This table gives calculated values of the density of states near the Fermi level and maximum shift of a host atom for 9 point defects in crystals that contain tantalum. The calculations used PBE as implemented in VASP.

```
crystal   crystal structure                                               defect  DOS within 0.4 eV of the Fermi level (states/eV per atom)  max. shift of a host atom (Å)
ScTaC2                 R-3m                  Ta-on-Sc antisite, cell of 28 atoms                                                       0.18                           0.06
ZrTaC2                 R-3m                     N interstitial, cell of 29 atoms                                                       0.27                           0.18
TaNbVN3                P3m1                         Ta vacancy, cell of 23 atoms                                                       0.30                           0.11
Ta2NbSi6               C222                  Nb-on-Ta antisite, cell of 36 atoms                                                       0.32                           0.01
TaC               rock salt                          C vacancy, cell of 31 atoms                                                       0.33                           0.04
ZrTaCN                  R3m                          N vacancy, cell of 27 atoms                                                       0.34                           0.07
HfTaC2                P-6m2  C vacancy (next to 2 Hf and 3 Ta), cell of 31 atoms                                                       0.34                           0.06
TaVC                   P3m1                     V interstitial, cell of 28 atoms                                                       0.48                           1.87
Ta2W                 P4/mmm                          W vacancy, cell of 23 atoms                                                       0.98                           0.04
```

The highest density of states near the Fermi level in the table belongs to the W vacancy in Ta2W (0.98 states/eV per atom), the lowest to the Ta-on-Sc antisite in ScTaC2 (0.18 states/eV per atom). The density of states near the Fermi level does not follow the maximum shift of a host atom in any clear way for these crystals. The 6 crystals that contain carbon have a mean density of states near the Fermi level of 0.32 states/eV per atom, compared with 0.53 states/eV per atom for the others.